The table below lists formation energy and band gap for 10 crystals of space group R-3m that contain hydrogen, calculated with PBEsol in SIESTA 5.4.2. Note on the mass column: it is determined by the formula and involves no calculation.

```
crystal     formation energy (eV/atom)  band gap (eV)  mean atomic mass (u)
LiHF2                           -2.445           8.02                    11
Li2HCl                          -1.158           3.90                    13
TiZnH6                           0.111           0.00                    15
NaHF2                           -2.376           6.87                    15
KHF2                            -2.442           6.70                    20
Na2HCl                          -1.094           3.91                    21
Mn2HN                           -0.464           0.00                    31
AgHF2                           -1.342           1.55                    37
Ag2HCl                          -0.145           0.23                    63
AlGaAu6H12                       0.396           0.00                    65
```

For the 4 entries that contain fluorine, the average band gap comes to 5.79 eV, and for the remainder to 1.34 eV. Sorting by formation energy roughly reverses the order by band gap, with a higher formation energy usually meaning a smaller band gap. Na2HCl goes against this: its formation energy is higher than that of AgHF2 (-1.094 eV/atom against -1.342 eV/atom), yet its band gap is larger (3.91 eV against 1.55 eV).